**Point defects in crystals that contain silicon compared by maximum shift of a host atom, outward shift of the neighbours and density of states near the Fermi level**

Here 9 point defects in crystals that contain silicon appear with their maximum shift of a host atom, outward shift of the neighbours and density of states near the Fermi level, each computed with PBEsol using VASP 6.6.1.

```json
[
  {"crystal": "TiNbSi4", "crystal structure": "Amm2", "defect": "Nb-on-Si antisite (site 4 of 4), cell of 30 atoms", "max. shift of a host atom (Å)": 0.2, "mean outward shift of neighbours (Å)": 0.1, "DOS within 0.4 eV of the Fermi level (states/eV per atom)": 0.42},
  {"crystal": "YPt2Si2", "crystal structure": "P4/nmm", "defect": "Si-on-Pt antisite (4-fold site), cell of 30 atoms", "max. shift of a host atom (Å)": 0.1, "mean outward shift of neighbours (Å)": 0.1, "DOS within 0.4 eV of the Fermi level (states/eV per atom)": 0.36},
  {"crystal": "NiSi2", "crystal structure": "I4/mmm", "defect": "Ni-on-Si antisite, −0.75% biaxial strain in the (001) plane, cell of 24 atoms", "max. shift of a host atom (Å)": 0.1, "mean outward shift of neighbours (Å)": 0.1, "DOS within 0.4 eV of the Fermi level (states/eV per atom)": 0.30},
  {"crystal": "TaSi2", "crystal structure": "P6_422", "defect": "Ta vacancy, cell of 26 atoms", "max. shift of a host atom (Å)": 0.2, "mean outward shift of neighbours (Å)": -0.1, "DOS within 0.4 eV of the Fermi level (states/eV per atom)": 0.29},
  {"crystal": "Si2GeC", "crystal structure": "P3m1", "defect": "Ge-on-Si antisite (site 1 of 6), cell of 36 atoms", "max. shift of a host atom (Å)": 0.1, "mean outward shift of neighbours (Å)": 0.1, "DOS within 0.4 eV of the Fermi level (states/eV per atom)": 0.23},
  {"crystal": "CoNiSi4", "crystal structure": "R-3m", "defect": "Co-on-Ni antisite, cell of 24 atoms", "max. shift of a host atom (Å)": 0.0, "mean outward shift of neighbours (Å)": 0.0, "DOS within 0.4 eV of the Fermi level (states/eV per atom)": 0.22},
  {"crystal": "Si5Sn", "crystal structure": "P-3m1", "defect": "Si vacancy (site 5 of 5), cell of 35 atoms", "max. shift of a host atom (Å)": 2.0, "mean outward shift of neighbours (Å)": -0.6, "DOS within 0.4 eV of the Fermi level (states/eV per atom)": 0.17},
  {"crystal": "WSi2", "crystal structure": "Immm", "defect": "W vacancy, −0.5% biaxial strain in the (100) plane, cell of 26 atoms", "max. shift of a host atom (Å)": 0.0, "mean outward shift of neighbours (Å)": 0.0, "DOS within 0.4 eV of the Fermi level (states/eV per atom)": 0.16},
  {"crystal": "Si3C", "crystal structure": "P-4m2", "defect": "C-on-Si antisite (next to 2 C), +1.2% biaxial strain in the (001) plane, cell of 32 atoms", "max. shift of a host atom (Å)": 0.3, "mean outward shift of neighbours (Å)": -0.3, "DOS within 0.4 eV of the Fermi level (states/eV per atom)": 0.14}
]
```

Crystals with a higher density of states near the Fermi level mostly have a larger outward shift of the neighbours as well. The Ta vacancy in TaSi2 and the Co-on-Ni antisite in CoNiSi4 go against this tendency: the Ta vacancy in TaSi2 has the higher density of states near the Fermi level (0.29 states/eV per atom against 0.22 states/eV per atom), yet its outward shift of the neighbours is smaller (-0.1 Å against 0.0 Å).